Volume per atom and density for a set of crystals that contain cadmium

The values in the table below are the volume per atom and density of 13 crystals that contain cadmium, calculated with PBE using VASP 6.6.1.

| crystal | structure | volume per atom (Å³) | density (g/cm³) |
|---|---|---|---|
| CdAg | P-3m1 | 19.781 | 9.246 |
| Na2CdPb | F-43m | 26.441 | 5.740 |
| MgCd2SnS4 | Pmm2 | 29.223 | 3.524 |
| CaLi4CdSn2 | R-3m | 20.552 | 4.218 |
| BaAlCdSi2 | P3m1 | 26.090 | 4.237 |
| ZnCdSeS | Pm | 24.734 | 4.848 |
| ZnCdHgTe3 | Cm | 34.032 | 6.190 |
| AlCd2 | I4/mmm | 21.081 | 6.612 |
| Cd3Pd | Cu3Au type | 19.326 | 9.519 |
| MgZnCdPbTe4 | Cm | 35.822 | 5.329 |
| Sc2CdO4 | I-4 | 17.448 | 3.621 |
| Al2CdGeC | P3m1 | 18.852 | 4.422 |
| Cd2Hg2TeS3 | P3m1 | 28.944 | 6.094 |

I looked for a link between the volume per atom and the density, but within this table there is none that stands out. The density of a crystal equals its mean atomic mass divided by its volume per atom. When the mass is given in u and the volume in Å³, multiplying by 1.6605 yields g/cm³.